Using the unnamed code with r2SCAN, the elastic constant C13 and volume per atom were calculated for 18 crystals of space group I4/mmm, and the table below presents them side by side. Mean atomic mass is included for comparison, but it comes from the formula and not from the calculations.

```
crystal,C13 (GPa),volume per atom (Å³),mean atomic mass (u)
Ba2Fe2Se2Cl2O,33,22.35,70
BaCu2S2,49,19.11,66
HfTaGe,97,18.23,144
TaNb6,140,18.03,105
Cu2PbS2,58,17.90,80
Sc2Ga4FeGe2,71,17.03,63
TiAl3,50,15.55,32
Al2Pt,95,14.99,83
LiPt8,198,14.82,174
Y3InN4,104,14.23,55
AlCd2Cu5,111,13.89,71
NbAl5Ni2,100,13.80,43
V7Cu,155,13.04,53
V7Co,147,12.69,52
Zr3CN2,115,12.40,52
Cr2Ga,146,12.25,58
Zr3HfN4,118,11.94,64
Zr3RuN4,139,11.59,54
```

On the whole, the elastic constant C13 and the volume per atom move in opposite directions: where the elastic constant C13 is higher, the volume per atom is mostly smaller, with some exceptions. TaNb6 and NbAl5Ni2 run against this tendency. TaNb6 has the higher elastic constant C13 (140 GPa against 100 GPa), while its volume per atom of 18.03 Å³ is larger than the 13.80 Å³ of NbAl5Ni2. Likewise, LiPt8 has a higher elastic constant C13 than Zr3CN2, at 198 GPa compared with 115 GPa, and yet the volume per atom of LiPt8 (14.82 Å³) is larger than that of Zr3CN2 (12.40 Å³). LiPt8 stands out with an elastic constant C13 of 198 GPa, the highest in the table, while the elastic constant C13 of Ba2Fe2Se2Cl2O, at 33 GPa, is the lowest.